Point defects in crystals that contain magnesium compared by gap between filled and empty levels, maximum shift of a host atom and defect formation energy

This table holds 10 point defects in crystals that contain magnesium. Each row gives the gap between filled and empty levels, maximum shift of a host atom and defect formation energy, calculated with PBE in VASP.

| crystal | crystal structure | defect | gap between filled and empty levels (eV) | max. shift of a host atom (Å) | defect formation energy (eV) |
|---|---|---|---|---|---|
| Mg2TiSiO6 | R3 | Mg vacancy (site 2 of 2), cell of 39 atoms | 0.00 | 0.2 | 8.234 |
| MgZnW2O8 | P2 | W vacancy (site 2 of 2), cell of 23 atoms | 0.41 | 1.7 | 12.630 |
| MgZnO2 | R-3m | Mg-on-Zn antisite, cell of 28 atoms | 2.54 | 0.0 | −2.902 |
| MgZnSn2O6 | R3 | Sn interstitial, cell of 41 atoms | 0.89 | 1.2 | 5.651 |
| SrMg2As2 | P-3m1 | Sr interstitial, −3% biaxial strain in the (0001) plane, cell of 31 atoms | 0.00 | 0.3 | 3.231 |
| Mg2Cd3Te5 | R3m | Mg interstitial, cell of 31 atoms | 0.40 | 2.1 | 1.333 |
| Mg2SiGeO6 | R3 | Ge interstitial, cell of 41 atoms | 1.93 | 0.5 | 7.848 |
| Mg2Zn3CdO6 | Cm | Cd-on-Mg antisite (site 1 of 2), cell of 24 atoms | 0.64 | 0.2 | 3.549 |
| MgGeN2 | R-3m | H interstitial, cell of 29 atoms | 0.00 | 0.3 | 2.536 |
| MgF2 | rutile | Mg vacancy, +1.5% biaxial strain in the (001) plane, cell of 23 atoms | 0.00 | 0.2 | 1.972 |

Group the crystals. Those that contain oxygen (6 of them) average 1.07 eV in gap between filled and empty levels. The remaining ones average 0.10 eV. In this table the gap between filled and empty levels and the maximum shift of a host atom show no clear relation. The defects are neutral. Their energies are for atoms exchanged with the pure elements.